## How films that contain aluminium compare: band gap, electron affinity and ionisation energy

SIESTA 5.4.2 was used to compute the band gap, electron affinity and ionisation energy of 11 films that contain aluminium with vdW-DF-C09. The table collects the results. These calculations start from structures that were already relaxed with PBEsol.

<table>
<tr><th>crystal</th><th>crystal structure</th><th>film</th><th>band gap (eV)</th><th>electron affinity (eV)</th><th>ionisation energy (eV)</th></tr>
<tr><td>AlInCu2O4(010)</td><td>C2/m</td><td>4.6 Å</td><td>0.47</td><td>4.447</td><td>4.92</td></tr>
<tr><td>AlGa3AsP3(11-20)</td><td>R3m</td><td>9.7 Å</td><td>0.85</td><td>4.369</td><td>5.22</td></tr>
<tr><td>AlGa2SbAs2(100)</td><td>Pmn2_1</td><td>8.2 Å</td><td>0.91</td><td>3.981</td><td>4.89</td></tr>
<tr><td>AlGa5N6(10-10)</td><td>P31m</td><td>9.5 Å</td><td>2.11</td><td>3.869</td><td>5.98</td></tr>
<tr><td>AlB3PN3(010)</td><td>Cm</td><td>5.6 Å</td><td>1.65</td><td>3.738</td><td>5.38</td></tr>
<tr><td>Al3Ga2AsP4(11-20)</td><td>R3m</td><td>3.9 Å</td><td>2.00</td><td>3.635</td><td>5.63</td></tr>
<tr><td>ScAlO3(11-20)</td><td>R3c</td><td>5.1 Å</td><td>3.68</td><td>2.848</td><td>6.52</td></tr>
<tr><td>Li3Al2GaO6(010)</td><td>C2/m</td><td>12.8 Å</td><td>3.48</td><td>2.589</td><td>6.07</td></tr>
<tr><td>Li4TaAlO6(010)</td><td>Amm2</td><td>5.2 Å</td><td>3.12</td><td>2.098</td><td>5.22</td></tr>
<tr><td>ScAlN2(11-20)</td><td>P3m1</td><td>6.7 Å</td><td>2.36</td><td>1.991</td><td>4.35</td></tr>
<tr><td>Al2O3(0001)</td><td>R-3c</td><td>8.7 Å</td><td>4.94</td><td>1.861</td><td>6.80</td></tr>
</table>

The band gap and the ionisation energy tend to rise together. Where the band gap is larger, the ionisation energy is usually higher too. The tendency does not hold for ScAlN2(11-20) and AlGa3AsP3(11-20). With 2.36 eV against 0.85 eV, ScAlN2(11-20) has the larger band gap, but with 4.35 eV against 5.22 eV, its ionisation energy is lower.

The same happens with Li4TaAlO6(010) and Al3Ga2AsP4(11-20). Of the two, Li4TaAlO6(010) has the larger band gap (3.12 eV against 2.00 eV). Its ionisation energy, though, is lower: 5.22 eV against 5.63 eV. Split the table in two. The 5 crystals that contain oxygen average 5.91 eV in ionisation energy, the rest 5.24 eV. The ionisation energy ranges from 4.35 eV for ScAlN2(11-20) up to 6.80 eV for Al2O3(0001).